# On the mean nearest-neighbour distance and surface energy of films that contain platinum

Calculations with PET-OMat-S in UPET provide the mean nearest-neighbour distance and surface energy of the 19 films that contain platinum gathered in the table below.

| crystal | crystal structure | film | mean nearest-neighbour distance (Å) | surface energy (J/m²) |
|---|---|---|---|---|
| PtSi(001) | Pnma | 14.8 Å | 2.43 | 1.4 |
| AlPt(001) | P2_13 | 9.7 Å | 2.56 | 1.4 |
| PdPtSiGe(100) | Pmn2_1 | 7.1 Å | 2.42 | 1.1 |
| PdPtGe2(010) | Pmn2_1 | 11.6 Å | 2.51 | 1.2 |
| Y2Pt2BiSb(11-20) | R3m | 4.7 Å | 2.72 | 1.0 |
| NiCu2Pt(010) | C2/m | 7.9 Å | 2.50 | 2.0 |
| NiPtMo(100) | Imm2 | 5.4 Å | 2.52 | 2.3 |
| PdPtSi2(010) | Pmc2_1 | 12.0 Å | 2.42 | 1.8 |
| MgAlPt2(001) | P2_1 | 10.0 Å | 2.58 | 1.2 |
| PdPt(11-20) | R-3m | 7.0 Å | 2.67 | 1.7 |
| Pt2Sn3(0001) | P6_3/mmc | 13.0 Å | 2.74 | 0.7 |
| CoNiPt(11-20) | P3m1 | 6.5 Å | 2.44 | 2.3 |
| K2PtC2(11-20) | P-3m1 | 5.1 Å | 2.04 | 0.3 |
| NiPtW(010) | Imm2 | 3.8 Å | 2.53 | 2.7 |
| PdPtSn8(100) | C222 | 12.9 Å | 2.75 | 0.6 |
| PtTeS(11-20) | P3m1 | 7.7 Å | 2.46 | 0.8 |
| CoPt(110) | P4/mmm | 3.8 Å | 2.51 | 2.1 |
| NiPt(110) | P4/mmm | 11.5 Å | 2.61 | 2.1 |
| Ni2PtSi4(11-20) | R-3m | 9.2 Å | 2.30 | 1.4 |

In this table the mean nearest-neighbour distance does not follow the surface energy in any evident manner. The mean nearest-neighbour distances range from 2.04 Å for K2PtC2(11-20) up to 2.75 Å for PdPtSn8(100).